This table holds 6 films with (0001) faces that contain oxygen. Each row gives the band gap and maximum atomic spin moment, calculated with PBEsol in the unnamed plane-wave code.

```
crystal	crystal structure	film	band gap (eV)	max. spin moment of an atom (μB)
Gd2O3(0001)	P-3m1	11.7 Å	3.0	6.76
Gd2SO2(0001)	–	12 Å, S at the surface	1.7	6.86
Gd2SeO2(0001)	–	12 Å, Se at the surface	0.7	6.85
TiNiO3(0001)	R-3	13.6 Å	0.0	1.44
Fe2O3(0001)	R-3c	6.6 Å	0.0	2.96
TiFeO3(0001)	R-3	9.2 Å	0.0	3.32
```

The table shows a trend. The band gap is usually larger in crystals whose maximum atomic spin moment is larger. An exception is Gd2SO2(0001) against Gd2O3(0001): Gd2SO2(0001) has the larger maximum atomic spin moment of the two (6.86 μB against 6.76 μB), yet its band gap of 1.7 eV is smaller than that of Gd2O3(0001) (3.0 eV).